Calculations with rev-vdW-DF2 in VASP supply the distance to the site's neighbours and substitution energy of the 11 silicon-doped crystals shown below.

| crystal | crystal structure | defect | mean distance to neighbours (Å) | substitution energy (eV) |
|---|---|---|---|---|
| SnO | P4/nmm | Si-doped, cell of 32 atoms | 1.9064 | 0.159 |
| GeSb2Te2S2 | R3m | Si-doped, cell of 28 atoms | 2.7014 | 0.167 |
| BAs | P6_3/mmc | Si-doped, cell of 48 atoms | 1.9431 | 0.536 |
| GaGe2SbTe5 | P3m1 | Si-doped, cell of 36 atoms | 2.9530 | 0.562 |
| Sb4Te3Se3 | P-1 | Si-doped, cell of 30 atoms | 2.8556 | 0.706 |
| BiSb3Se6 | R3m | Si-doped, cell of 30 atoms | 2.7357 | 0.732 |
| SbSI | Pnma | Si-doped, cell of 24 atoms | 2.2371 | 0.759 |
| GeBi2Te4 | R3m | Si-doped, cell of 28 atoms | 2.9917 | 0.884 |
| BiI | C2/m | Si-doped, cell of 24 atoms | 2.7448 | 1.437 |
| BP | P6_3/mmc | Si-doped, cell of 36 atoms | 1.9222 | 1.722 |
| Sb2S3 | Pnma | Si-doped, cell of 40 atoms | 2.6954 | 2.977 |

Of the crystals in the table, Si-doped Sb2S3 has the highest substitution energy, at 2.977 eV, and Si-doped SnO the lowest, at 0.159 eV. No clear relation between the substitution energy and the distance to the site's neighbours can be discerned in this table.